The table below covers 14 crystals of four elements. The minimum direct gaps in it were calculated with DD-r2SCANH, using VASP 6.6.1. Before these calculations, the crystal structures had already been relaxed with HSE06. Unlike the other values, the mean atomic mass doesn't come from a calculation. The formula fixes it.

```
crystal    structure  mean atomic mass (u)  minimum direct gap (eV)
Al2CuAsS2      I-4m2                 42.76                    2.340
ZnCu2SiS4     Pmn2_1                 43.60                    2.770
GaBiSO6         P312                 45.20                    4.479
SrCaSn2O6     P4/mmm                 46.11                    4.619
CdCu2SiS4     Pmn2_1                 49.48                    2.415
ZrHf2TiO8       C2/m                 52.01                    4.633
Ba2TaAlO6      Fm-3m                 57.86                    5.962
CaSn2PbO6     P4/mmm                 58.07                    4.258
GaWBiO6         P312                 62.06                    3.195
SrTaNO2         P4mm                 62.91                    3.193
Ba2LaTaO6       C2/m                 69.05                    5.975
ScTaPb2O6      Fm-3m                 73.63                    4.309
CaAu2SiS4       I222                 73.79                    3.450
SrAu2SiS4       I222                 79.74                    3.061
```

For minimum direct gap and mean atomic mass, there's no clear pattern across the table. Compare CaSn2PbO6 and ScTaPb2O6. Their minimum direct gap is nearly the same, 4.258 eV and 4.309 eV, but their mean atomic mass differs clearly, 58.07 u against 73.63 u. The 3 crystals that contain copper have a mean minimum direct gap of 2.508 eV, and the rest have one of 4.285 eV. Among these crystals, Ba2LaTaO6 has the largest minimum direct gap, 5.975 eV, while Al2CuAsS2 has the smallest, 2.340 eV.